**Worked example with crystals of space group P6_3/mmc and their density of states near the Fermi level and volume per atom**

We calculated the density of states near the Fermi level and volume per atom for 16 crystals of space group P6_3/mmc and collected the results in the table below. The method was r2SCAN, and the program was VASP.

```
crystal	DOS within 0.2 eV of the Fermi level (states/eV per atom)	volume per atom (Å³)
V2PC	0.4	11.0
Zr3As	1.0	20.1
CaGa2	0.1	21.0
TaAs	0.5	21.5
MoAs	0.5	16.2
CrGe	0.6	19.2
V2InC	0.6	13.3
Fe3Ge	0.5	12.3
Zr3Pt	1.0	20.3
Ti2AlC	0.3	13.9
Ni2Si	0.5	10.7
Re	0.7	14.7
CaIn2	0.1	27.1
Pt2Ge	0.4	15.7
CoSi	0.8	14.5
Co	0.7	10.7
```

We split the table into two groups. The 3 crystals that contain carbon had a mean volume per atom of 12.7 Å³, and the rest had a mean of 17.2 Å³. In this set of crystals, the volume per atom told us little about the density of states near the Fermi level. We saw no clear pattern between them.